### Films with (010) faces compared by ionisation energy and minimum direct gap

Below you'll find ionisation energy and minimum direct gap for 7 films with (010) faces. These are calculated values (HSE06@PBE, run in GPAW 26.7.0). For the geometries, I used structures that had already been relaxed with PBEsol, a different method.

```
crystal        crystal structure                   film  ionisation energy (eV)  minimum direct gap (eV)
AlGa2As3(010)               Imm2                 12.1 Å                     5.5                    1.980
AlGaInN3(010)                 Cm                  9.7 Å                     6.3                    2.476
GaInS3(010)                   Cc                 13.3 Å                     6.7                    2.576
HfSnO4(010)                    –  7 Å, O at the surface                     9.0                    3.943
PbCl2(010)                  Pnma                  9.0 Å                     7.7                    4.499
PbF2(010)                   Pnma                  7.7 Å                     7.6                    5.713
HfGeO4(010)               P2_1/m                  7.8 Å                     8.7                    5.754
```

At the top end for ionisation energy is HfSnO4(010) with 9.0 eV. At the bottom is AlGa2As3(010) with 5.5 eV. As a rule, a higher ionisation energy goes along with a larger minimum direct gap in this table, though it doesn't hold for every pair.

It doesn't hold for HfSnO4(010) and PbF2(010). With 9.0 eV against 7.6 eV, HfSnO4(010) has the higher ionisation energy of the two, yet its minimum direct gap (3.943 eV) is smaller than that of PbF2(010) (5.713 eV). Averaged over the 3 crystals that contain gallium, the ionisation energy is 6.2 eV, compared with 8.2 eV for the others.